The minimum direct gap, density and mean nearest-neighbour distance of 14 crystals of four elements were calculated with PBEsol, using SIESTA, and are collected in the table.

| crystal | structure | minimum direct gap (eV) | density (g/cm³) | mean nearest-neighbour distance (Å) |
|---|---|---|---|---|
| YAl3B2N6 | Cm | 0.9 | 3.59 | 1.70 |
| ZnGa2GeO6 | I4/m | 0.4 | 5.81 | 1.90 |
| MgZnCd2O4 | P3m1 | 0.2 | 5.56 | 2.05 |
| Sr2TaBiO6 | R-3 | 2.4 | 7.41 | 2.13 |
| Sr2CaMoO6 | Fm-3m | 2.0 | 4.87 | 2.14 |
| Sr2HfSnO6 | I4/m | 4.1 | 7.00 | 2.17 |
| AgSbSO | P3m1 | 1.4 | 5.68 | 2.37 |
| Cs2NaYF6 | Fm-3m | 7.1 | 4.50 | 2.38 |
| Mg3Zn2CdS6 | P3m1 | 2.0 | 3.17 | 2.41 |
| AlGaInP3 | Pmm2 | 1.2 | 3.78 | 2.41 |
| Mg2ZnSe2S | Cmc2_1 | 2.4 | 3.48 | 2.43 |
| Li2Cu2TeSe | P4mm | 0.9 | 5.68 | 2.61 |
| RbLaAsCl | R3m | 1.8 | 4.23 | 3.09 |
| CsKSn2Br6 | P4/mmm | 0.3 | 3.82 | 3.12 |

Within the present data, the mean nearest-neighbour distance gives no clear indication of the minimum direct gap. For AgSbSO and Cs2NaYF6, the mean nearest-neighbour distance is almost the same (2.37 Å versus 2.38 Å), whereas the minimum direct gap differs distinctly (1.4 eV versus 7.1 eV). Cs2NaYF6 has the largest minimum direct gap in the table (7.1 eV), and MgZnCd2O4 the smallest minimum direct gap (0.2 eV).